# Calculated effective hole mass, minimum direct gap and volume per atom of crystals that contain zirconium

Calculated with vdW-DF-cx in SIESTA, the effective hole mass, minimum direct gap and volume per atom of 7 crystals that contain zirconium are collected in the table below. Unlike the other columns, the mean atomic mass comes from the formula rather than from the calculations.

| crystal | structure | hole mass (mₑ) | minimum direct gap (eV) | volume per atom (Å³) | mean atomic mass (u) |
|---|---|---|---|---|---|
| ZrHfPb2O6 | I4mm | 0.562 | 2.6 | 14.337 | 78 |
| Rb2Zr2Au2PN3 | Fmm2 | 0.388 | 0.7 | 25.047 | 82 |
| Li2ZrWO6 | R3 | 2.224 | 3.1 | 10.877 | 38 |
| ZrTi3N4Cl4 | Cmm2 | 0.366 | 0.8 | 17.451 | 36 |
| ZrS2 | P4_2/nmc | 0.354 | 0.8 | 20.329 | 52 |
| ZrSiC2 | P6_3mc | 0.731 | 0.9 | 13.396 | 36 |
| ZrTiPb2O6 | I4mm | 0.491 | 2.6 | 13.341 | 65 |

The minimum direct gap ranges from 0.7 eV for Rb2Zr2Au2PN3 to 3.1 eV for Li2ZrWO6. Crystals with a larger volume per atom mostly have a smaller minimum direct gap. Compare ZrHfPb2O6 and ZrSiC2. Although the volume per atom of ZrHfPb2O6 is larger (14.337 Å³ against 13.396 Å³), its minimum direct gap (2.6 eV) is larger than the 0.9 eV of ZrSiC2. Nearly equal in volume per atom, at 13.396 Å³ and 13.341 Å³, ZrSiC2 and ZrTiPb2O6 still differ clearly in minimum direct gap, at 0.9 eV and 2.6 eV. Of the entries, 3 contain oxygen, and their mean minimum direct gap is 2.8 eV, compared with 0.8 eV for the remaining crystals.